Calculated Poisson's ratio and Grüneisen parameter are given below for 9 crystals of space group Cmc2_1. All values were obtained with PET-OMAD-S using UPET.

\begin{tabular}{lrr}
\hline
crystal & Poisson's ratio & Grüneisen parameter at 300 K \\
\hline
Al2O3 & 0.2963 & -0.47 \\
Si2P2O & 0.0913 & -0.07 \\
Si2As2O & 0.1157 & 0.13 \\
Si2N2O & 0.1963 & 0.28 \\
Cu2SiO3 & 0.3586 & 0.44 \\
Al3P2N & 0.2925 & 0.57 \\
Al3As2N & 0.2897 & 0.66 \\
AlB2N3 & 0.2182 & 0.74 \\
Li2SiO3 & 0.2284 & 1.02 \\
\hline
\end{tabular}

No clear trend links the Grüneisen parameter to the Poisson's ratio among these crystals.